Surface energy and mean nearest-neighbour distance for a set of films with (010) faces

Here we collect calculated surface energy and mean nearest-neighbour distance for 10 films with (010) faces. The calculations used SevenNet-l3i5 and were run in SevenNet.

\begin{tabular}{lrrrr}
\hline
crystal & crystal structure & film & surface energy (J/m²) & mean nearest-neighbour distance (Å) \\
\hline
NbW2Mo2(010) & Cm & 6.8 Å & 2.707 & 2.69 \\
NiPtRu2(010) & C2/m & 8.1 Å & 2.071 & 2.52 \\
ZrTiSi2(010) & Pmc2\_1 & 15.4 Å & 2.044 & 2.54 \\
WMo3Si8(010) & Immm & 7.8 Å & 1.684 & 2.63 \\
TaNbAsP(010) & Pc & 4.8 Å & 1.405 & 2.51 \\
NiGe(010) & Pnma & 5.1 Å & 1.164 & 2.31 \\
GeTe2O6(010) & P2\_1/c & 13.8 Å & 0.680 & 1.90 \\
Ba2Bi2Se3O2(010) & C2/m & 8.3 Å & 0.388 & 2.42 \\
Sc2BiN3(010) & Immm & 4.8 Å & 0.296 & 2.14 \\
Zn4Te2SeS(010) & Cm & 10.4 Å & 0.253 & 2.44 \\
\hline
\end{tabular}

- Crystals with a larger mean nearest-neighbour distance mostly have a higher surface energy as well, though this is a tendency and not a strict rule.
- Compare Zn4Te2SeS(010) with GeTe2O6(010). Although Zn4Te2SeS(010) has the larger mean nearest-neighbour distance (2.44 Å versus 1.90 Å), its surface energy of 0.253 J/m² is lower than the 0.680 J/m² of GeTe2O6(010).
- The surface energy ranges from 0.253 J/m² for Zn4Te2SeS(010) to 2.707 J/m² for NbW2Mo2(010).